# Density of states near the Fermi level, defect formation energy and maximum shift of a host atom calculated for point defects in crystals that contain iridium

The table below lists the density of states near the Fermi level, defect formation energy and maximum shift of a host atom of 12 point defects in crystals that contain iridium, all calculated with PBEsol in Quantum ESPRESSO.

```
crystal,crystal structure,defect,DOS within 0.4 eV of the Fermi level (states/eV per atom),defect formation energy (eV),max. shift of a host atom (Å)
Ir,fcc,"Ir vacancy, cell of 35 atoms",0.97,1.92,0.032
ScIr2,cubic Laves,"Sc vacancy, cell of 23 atoms",0.79,2.03,0.263
Ta2NbIr,Heusler,"Ta vacancy, cell of 31 atoms",0.65,3.44,0.077
IrRu3O8,C2/m,"O vacancy (site 3 of 3), cell of 23 atoms",0.60,3.88,0.157
IrO2,Cmmm,"Ir vacancy (site 2 of 2), +1% biaxial strain in the (110) plane, cell of 23 atoms",0.59,0.83,0.243
CaHfZnIr,F-43m,"Zn-on-Hf antisite, cell of 32 atoms",0.56,0.77,0.150
BaIr2P2,I4/mmm,"P vacancy, cell of 24 atoms",0.44,2.25,0.083
AlIr,CsCl type,"Ir-on-Al antisite, cell of 32 atoms",0.36,5.66,0.050
TiIrO4,Cmmm,"Ti-on-Ir antisite, cell of 24 atoms",0.33,-6.74,0.055
IrSi2,fluorite,"Ir interstitial, cell of 49 atoms",0.32,1.54,0.108
LaIrSi3,I4mm,"O interstitial, cell of 26 atoms",0.30,-2.80,0.350
Al5Cu4Ir,P4/m,"Cu vacancy, cell of 29 atoms",0.25,0.28,0.106
```

Within this set, the defect formation energy does not follow the maximum shift of a host atom in any obvious way.